### Table of volume per atom, band gap and density for crystals of space group P4_32_12

For 8 crystals of space group P4_32_12, I calculated the volume per atom, band gap and density with PBEsol in VASP, and the results are in the table below.

<table>
<tr><th>crystal</th><th>volume per atom (Å³)</th><th>band gap (eV)</th><th>density (g/cm³)</th></tr>
<tr><td>ZnP2</td><td>19.34</td><td>1.3</td><td>3.6</td></tr>
<tr><td>CdP2</td><td>22.85</td><td>1.4</td><td>4.2</td></tr>
<tr><td>Cu2S</td><td>14.15</td><td>0.6</td><td>6.2</td></tr>
<tr><td>SeO2</td><td>14.01</td><td>2.6</td><td>4.4</td></tr>
<tr><td>HgP2</td><td>22.64</td><td>1.1</td><td>6.4</td></tr>
<tr><td>Sn</td><td>29.75</td><td>0.0</td><td>6.6</td></tr>
<tr><td>C</td><td>5.55</td><td>4.9</td><td>3.6</td></tr>
<tr><td>Ag2S</td><td>19.14</td><td>0.0</td><td>7.2</td></tr>
</table>

- In the series ZnP2 1.3 eV, CdP2 1.4 eV, HgP2 1.1 eV, only one element changes, moving down its group, but the band gap does not move in one direction.
- Broadly speaking, a crystal with a higher density has a smaller band gap, but the pattern is not strict.
- SeO2 and ZnP2 go the other way. The density is 4.4 g/cm³ for SeO2 and 3.6 g/cm³ for ZnP2, so higher for SeO2, but the band gap of SeO2 is larger, 2.6 eV against 1.3 eV.